This screening covers 14 point defects in crystals that contain aluminium. For each crystal, the defect formation energy, outward shift of the neighbours and maximum shift of a host atom were computed at the LDA level using VASP 6.6.1.

| crystal | crystal structure | defect | defect formation energy (eV) | mean outward shift of neighbours (Å) | max. shift of a host atom (Å) |
|---|---|---|---|---|---|
| AlIr | CsCl type | Ir vacancy, cell of 31 atoms | 1.3 | -0.121 | 0.121 |
| Al2CoO4 | spinel | Al-on-Co antisite, cell of 28 atoms | -4.6 | -0.114 | 0.118 |
| NbCr2Al2MoC2 | P3m1 | Mo vacancy, cell of 31 atoms | 2.3 | -0.112 | 0.113 |
| NbAlRu2 | P4/mmm | Ru vacancy, cell of 31 atoms | 2.4 | -0.035 | 0.097 |
| MgAl2 | P-3m1 | Al-on-Mg antisite, cell of 27 atoms | 0.0 | -0.026 | 0.028 |
| Al5GaN6 | Cm | Ga-on-Al antisite (site 1 of 5), cell of 36 atoms | 1.9 | 0.043 | 0.053 |
| AlB3As2P2 | R3m | Al-on-As antisite (3-fold site), cell of 32 atoms | 2.2 | 0.071 | 0.072 |
| AlBAs2 | R3m | As-on-Al antisite, cell of 28 atoms | 2.1 | 0.111 | 0.230 |
| AlAs | wurtzite | As-on-Al antisite, cell of 36 atoms | 3.2 | 0.126 | 0.126 |
| Al2AsP | P3m1 | Al-on-P antisite (site 1 of 2), cell of 32 atoms | 4.0 | 0.154 | 0.213 |
| Al2GaInO6 | Cm | Al vacancy (site 2 of 2), cell of 29 atoms | 11.9 | 0.185 | 0.404 |
| AlGaO3 | C2/m | Al vacancy, cell of 29 atoms | 13.2 | 0.190 | 0.346 |
| Zn2Al3GaO8 | Cm | Al vacancy (site 2 of 3), cell of 27 atoms | 11.4 | 0.235 | 0.297 |
| ScAl2Ga3N6 | P3m1 | Al vacancy (site 2 of 2), cell of 35 atoms | 10.1 | 0.275 | 0.329 |

Of all crystals listed, the Al vacancy in ScAl2Ga3N6 has the largest outward shift of the neighbours (0.275 Å). The Ir vacancy in AlIr has the smallest outward shift of the neighbours (-0.121 Å). Sorting by outward shift of the neighbours roughly sorts the crystals by defect formation energy as well. Where the outward shift of the neighbours is larger, the defect formation energy is usually higher.

An example against the trend is the Ga-on-Al antisite in Al5GaN6. Its outward shift of the neighbours of 0.043 Å exceeds the -0.112 Å of the Mo vacancy in NbCr2Al2MoC2. Its defect formation energy of 1.9 eV is nonetheless lower than that of the Mo vacancy in NbCr2Al2MoC2, which is 2.3 eV. Of the crystals listed, 5 contain gallium. These have a mean outward shift of the neighbours of 0.186 Å, compared with 0.006 Å for the remainder. Only neutral defects are included. Their energies assume that atoms are exchanged with the pure elements.